## Films with (100) faces: density of states near the Fermi level, work function and surface energy

For 11 films with (100) faces, the table gives the density of states near the Fermi level, work function and surface energy as calculated in GPAW at the PBE level.

| crystal | crystal structure | film | DOS within 0.2 eV of the Fermi level (states/eV per atom) | work function (eV) | surface energy (J/m²) |
|---|---|---|---|---|---|
| AlCoCu(100) | I4mm | 5.7 Å | 1.04 | 4.5 | 2.030 |
| TiW4(100) | C2/m | 6.5 Å | 1.26 | 4.4 | 3.483 |
| Al2Cu(100) | I4/mcm | 12.2 Å | 0.41 | 4.4 | 1.320 |
| LaCu2Si2(100) | I4/mmm | 8.3 Å | 0.51 | 3.8 | 1.427 |
| Ti3VCN(100) | Imm2 | 8.1 Å | 0.74 | 3.4 | 1.997 |
| HfTi2(100) | C2/m | 10.6 Å | 1.39 | 3.4 | 2.055 |
| IrWO4(100) | Cmmm | 6.6 Å | 0.56 | 5.8 | 1.389 |
| Hf4N3(100) | I4/mmm | 6.8 Å | 0.55 | 2.7 | 1.552 |
| TaReSi4(100) | C2/m | 4.0 Å | 0.98 | 4.5 | 2.046 |
| MgMnGe(100) | P4/nmm | 3.9 Å | 0.71 | 4.0 | 1.232 |
| Mo2AsP(100) | Pmn2_1 | 9.9 Å | 0.66 | 4.4 | 1.706 |

Knowing the work function of a crystal in this table tells little about its density of states near the Fermi level. Of all entries, IrWO4(100) has the largest work function (5.8 eV) and Hf4N3(100) the smallest work function (2.7 eV).